# Crystals of space group R3: band gaps

The table below lists the band gaps of 14 crystals of space group R3, calculated with GLLB-SC in GPAW. The geometries were not relaxed in these calculations but taken from an earlier relaxation with PBEsol. Unlike the other columns, the mean atomic mass is not obtained from the calculations but from the composition.

```
crystal,mean atomic mass (u),band gap (eV)
Si3Ge3N8,30,4.83
Sc3GaO6,30,7.54
AlGa3O6,33,5.71
Al2GaInO6,33,5.46
Sc2GaInO6,37,6.41
AlInO3,38,4.72
HfZn2GeO6,48,4.98
Ca3Ga3Ge2SnH3,50,0.99
Nb2PbO6,54,4.78
ScGaBi2O6,63,5.21
Hf3Sn3N8,72,2.57
LiPb2BiO6,73,1.45
Sc2GaInSe6,75,1.10
Al2Te3,87,1.75
```

There is a general tendency for the band gap to be smaller in crystals whose mean atomic mass is higher. Comparing ScGaBi2O6 with AlInO3 gives a counterexample. The mean atomic mass is higher for ScGaBi2O6 (63 u against 38 u), while the band gap is larger (5.21 eV against 4.72 eV).

Sc3GaO6 shows the largest band gap, 7.54 eV, whereas Ca3Ga3Ge2SnH3 shows the smallest, 0.99 eV. Taking the 9 crystals that contain oxygen as a group gives a mean band gap of 5.14 eV, compared with 2.25 eV for the rest of the table.